The table summarizes LDA results from the unnamed code for the change in volume per atom, substitution energy and distance to the site's neighbours of 9 chlorine-doped crystals.

| crystal | crystal structure | defect | change in volume (%) | substitution energy (eV) | mean distance to neighbours (Å) |
|---|---|---|---|---|---|
| Hg2AsI | R3m | Cl-doped, cell of 28 atoms | −1.42 | −0.02 | 2.90 |
| LaYO3 | P-3m1 | Cl-doped, cell of 30 atoms | 3.84 | 4.95 | 2.59 |
| Cs2Nb2I3Br3 | Amm2 | Cl-doped, cell of 30 atoms | −1.29 | −0.74 | 2.57 |
| ZrTi2Pb3O9 | Cm | Cl-doped, cell of 30 atoms | 3.66 | 2.93 | 2.55 |
| W2Se3S | P3m1 | Cl-doped, cell of 24 atoms | −0.68 | 0.79 | 2.47 |
| TiWC2 | R-3m | Cl-doped, cell of 52 atoms | 2.33 | 1.24 | 2.43 |
| Li3PSeS3 | Cm | Cl-doped, cell of 64 atoms | 0.18 | −0.65 | 2.41 |
| Ti5WC6 | C2/m | Cl-doped, cell of 36 atoms | 3.25 | 1.00 | 2.38 |
| Nb2CN | P-6m2 | Cl-doped, cell of 48 atoms | 1.37 | −0.25 | 2.34 |

The change in volume per atom and the substitution energy tend to rise together, with a larger change in volume per atom generally accompanied by a higher substitution energy. Not every crystal follows this pattern. Compare Cl-doped Li3PSeS3 and Cl-doped Hg2AsI, whose change in volume per atom values are 0.18 % and −1.42 %, respectively. Although the change in volume per atom of Cl-doped Li3PSeS3 is larger, its substitution energy (−0.65 eV) is lower than that of Cl-doped Hg2AsI (−0.02 eV). At one end of the range sits Cl-doped LaYO3, with a substitution energy of 4.95 eV. At the other end is Cl-doped Cs2Nb2I3Br3, with −0.74 eV.